## Exercise: substitution energy, distance to the site's neighbours and change in volume per atom for point defects in crystals that contain silicon

Below are 8 point defects in crystals that contain silicon. For each one the substitution energy, distance to the site's neighbours and change in volume per atom were calculated with SevenNet-l3i5, using SevenNet.

| crystal | crystal structure | defect | substitution energy (eV) | mean distance to neighbours (Å) | change in volume (%) |
|---|---|---|---|---|---|
| PtSi | Pnma | Al-doped, cell of 32 atoms | -0.89 | 2.667 | 0.2 |
| Ni2Si3 | P6_3/mmc | Co-doped, cell of 30 atoms | -0.22 | 2.338 | -0.1 |
| ZrHfSi2 | Amm2 | Ge-doped, cell of 24 atoms | 0.33 | 2.758 | 0.7 |
| HfSi2 | Fddd | V-doped, cell of 36 atoms | 0.48 | 2.880 | -1.8 |
| CoNiSi4 | R-3m | Ge-doped, cell of 24 atoms | 0.64 | 2.569 | 0.9 |
| ZnCu2SiSe4 | I-4 | Bi-doped, cell of 32 atoms | 0.95 | 2.749 | 3.6 |
| MnCo2Si | Heusler | Sn-doped, cell of 32 atoms | 1.48 | 2.576 | 2.6 |
| Ca3SiO5 | R3m | S-doped, cell of 27 atoms | 3.32 | 2.098 | 4.8 |

The change in volume per atom and the substitution energy mostly rise together. A crystal with a larger change in volume per atom usually has a higher substitution energy. Al-doped PtSi has a larger change in volume per atom than V-doped HfSi2 (0.2 % against -1.8 %). Yet its substitution energy is lower: -0.89 eV against 0.48 eV. The substitution energy ranges from -0.89 eV for Al-doped PtSi to 3.32 eV for S-doped Ca3SiO5.

All defects here are neutral, and the energies refer to exchange of atoms with the pure elements.